# Crystals that contain selenium: maximum zone-centre phonon frequency without LO shift, Debye temperature, Poisson's ratio and density

This table brings together 12 crystals that contain selenium and their maximum zone-centre phonon frequency without LO shift, Debye temperature, Poisson's ratio and density. The numbers come from Stillinger-Weber calculations run in LAMMPS 22 Jul 2025.

```
crystal,"max. phonon at Γ, no LO shift (cm⁻¹)",elastic Debye temperature (K),Poisson's ratio,density (g/cm³)
Zn5CdSe3S3 (Cm),443.28,320.7,0.308,4.8
Hg2SeS (Pmc2_1),341.58,182.8,0.340,8.0
ZnCd2HgSe4 (P-4m2),306.54,229.3,0.294,6.3
Zn2CdTe2Se (I-4m2),301.72,224.4,0.313,5.7
Zn2TeSe (I-42d),317.96,273.3,0.313,5.5
Zn4TeSe2S (Pmm2),427.66,305.1,0.314,5.1
Zn3Te2Se (I-4m2),307.76,247.9,0.320,5.5
Zn2Cd2SeS3 (Pmm2),445.36,307.2,0.296,4.8
Zn2Hg6Te6SeS (R3m),377.63,158.6,0.347,7.6
Zn7Se5S2 (R3m),454.74,292.3,0.322,5.0
ZnCdSe2 (R3m),317.90,263.7,0.286,5.6
Zn3Cd3Se2S4 (P3m1),442.87,318.7,0.276,4.9
```

Of all the crystals in the table, Zn5CdSe3S3 has the highest Debye temperature at 320.7 K, while Zn2Hg6Te6SeS has the lowest Debye temperature at 158.6 K. As a rule of thumb, the density tends to be lower where the Debye temperature is higher. There are exceptions. Hg2SeS goes against this: its Debye temperature is higher than that of Zn2Hg6Te6SeS (182.8 K against 158.6 K), yet its density is higher (8.0 g/cm³ against 7.6 g/cm³). If we split the table, the 3 crystals that contain mercury come to a mean Debye temperature of 190.2 K, against 283.7 K for all others. These results do not show whether each crystal can be made. Some of them exist only on paper so far.